The maximum gap near the Fermi level and maximum atomic spin moment of 8 point defects in crystals that contain carbon are given below. These values come from calculations with PBE in CP2K. The geometries used here come from an earlier relaxation with r2SCAN.

```
crystal	crystal structure	defect	max. gap near the Fermi level (eV)	max. spin moment of an atom (μB)
MgGeCS	Pmm2	Ge vacancy, cell of 31 atoms	0.21	1.48
Cs2PtC2	P-3m1	C vacancy, cell of 29 atoms	0.53	1.21
Si5SnC6	P31m	Fe-doped, cell of 36 atoms	0.75	3.32
TiSiC2	R3m	B-doped, cell of 28 atoms	0.81	0.43
ZrSiC2	P3m1	V-doped, cell of 32 atoms	1.02	0.19
Si4SnC5	I-4m2	C vacancy (site 1 of 3), cell of 49 atoms	1.08	0.36
LiC	Immm	B-doped, cell of 32 atoms	1.70	0.62
CaCO3	R-3c	Ca vacancy, cell of 39 atoms	5.07	0.18
```

For Fe-doped Si5SnC6 the maximum atomic spin moment is 3.32 μB, the largest value in the table. For the Ca vacancy in CaCO3 it is 0.18 μB, the smallest value. Next we compare the maximum gap near the Fermi level with the maximum atomic spin moment. Crystals with a larger maximum gap near the Fermi level mostly have a smaller maximum atomic spin moment. An example against the trend is B-doped LiC compared with V-doped ZrSiC2. With 1.70 eV against 1.02 eV, B-doped LiC has the larger maximum gap near the Fermi level. Its maximum atomic spin moment, however, is larger: 0.62 μB against 0.19 μB.